# Comparing densities of states near the Fermi level across crystals that contain indium

We used FLEUR with PBEsol to calculate the densities of states near the Fermi level of 13 crystals that contain indium. The table shows what came out. All crystal structures come from an earlier relaxation with LDA. We did not need any calculation for the mean atomic mass, because it comes straight from the formula.

\begin{tabular}{lrrr}
\hline
crystal & structure & mean atomic mass (u) & DOS within 0.2 eV of the Fermi level (states/eV per atom) \\
\hline
In2AgAuPt4 & P4/mmm & 164.35 & 0.19 \\
ZnIn2AgPt4 & P4/mmm & 147.90 & 0.23 \\
In2CuAgPt4 & P4/mmm & 147.67 & 0.24 \\
LiIn2AgPt4 & P4/mmm & 140.60 & 0.26 \\
Hf3Ga3In2 & P-6m2 & 121.78 & 0.55 \\
Y3Ga3In2 & P-6m2 & 88.19 & 0.87 \\
ScZrInCo2 & Cmmm & 73.77 & 0.99 \\
GaIn2AsP2 & P-3m1 & 72.71 & 0.46 \\
Sc3Ga3In2 & P-6m2 & 71.71 & 0.82 \\
Ga2InAs2N & P3m1 & 69.69 & 0.11 \\
AlIn2AsP2 & P-3m1 & 65.58 & 0.43 \\
Mn6ZnInN2 & P4/mmm & 53.78 & 0.80 \\
LiInO & P4/mmm & 45.92 & 0.14 \\
\hline
\end{tabular}

Knowing the density of states near the Fermi level of a crystal in this table does not tell us much about its mean atomic mass. Looking at the density of states near the Fermi level, the two ends are ScZrInCo2 (0.99 states/eV per atom) and Ga2InAs2N (0.11 states/eV per atom). For the 4 crystals in the table that contain silver, the mean density of states near the Fermi level comes to 0.23 states/eV per atom. For all the others it is 0.57 states/eV per atom.